We calculated Young's modulus, density and volume per atom for 10 crystals that contain copper with SevenNet-l3i5, using SevenNet 0.13.0, and put the results in the table below. The mean atomic mass follows directly from the chemical formula, so no calculation was needed for it.

| crystal | structure | Young's modulus (GPa) | density (g/cm³) | volume per atom (Å³) | mean atomic mass (u) |
|---|---|---|---|---|---|
| CuAu3 | Cu3Au type | 66 | 16.3 | 16.7 | 164 |
| Cu7Ir | P4/mmm | 119 | 10.7 | 12.3 | 80 |
| CuAg2Sb | Pmm2 | 21 | 9.0 | 18.5 | 100 |
| Cu3AuSn4 | P2/m | 51 | 8.8 | 20.4 | 108 |
| Cu2HgSiO4 | P-3m1 | 54 | 7.0 | 12.5 | 52 |
| AlGaCu2O4 | C2/m | 165 | 5.5 | 10.8 | 36 |
| Cu2ICl | Pmc2_1 | 34 | 5.0 | 23.8 | 72 |
| CuAgAs2S2 | Pmn2_1 | 44 | 4.9 | 21.9 | 64 |
| Cu2SiO3 | Cmc2_1 | 47 | 4.5 | 12.6 | 34 |
| V2MnCuO7 | C2 | 60 | 3.8 | 13.2 | 30 |

Crystals with a higher Young's modulus mostly have a smaller volume per atom. It doesn't hold for CuAu3 compared with Cu2HgSiO4. Its Young's modulus is higher (66 GPa against 54 GPa), yet its volume per atom, at 16.7 Å³, is larger than that of Cu2HgSiO4, at 12.5 Å³.